A table of net spin moments per atom for crystals of four elements

The table lists the net spin moments per atom of 7 crystals of four elements, calculated with revPBE in SIESTA. The calculations used crystal structures that had been relaxed beforehand with PBEsol. The column for mean atomic mass follows from the formula of each crystal and does not depend on the calculations. These calculations do not show whether all of these crystals can be made, and some of them exist only on paper.

```
crystal              net moment per atom (μB)  mean atomic mass (u)
MnCoNiGe (F-43m)                         1.20                    61
AlFeCoNi (I4/mmm)                        1.09                    50
MnNiRhSn (F-43m)                         1.08                    84
MnNiRhGe (F-43m)                         1.06                    72
CaFeSO (P6_3mc)                          1.00                    36
Cs6ZnCoCl10 (I-42m)                      0.17                    71
Lu2TiAlO6 (I4/m)                         0.09                    52
```

- The net spin moment per atom ranges from 0.09 μB for Lu2TiAlO6 to 1.20 μB for MnCoNiGe.
- In this table, the net spin moment per atom and the mean atomic mass show no clear relation.
- On average, the net spin moment per atom is 1.11 μB for the 4 crystals that contain nickel and 0.42 μB for the rest.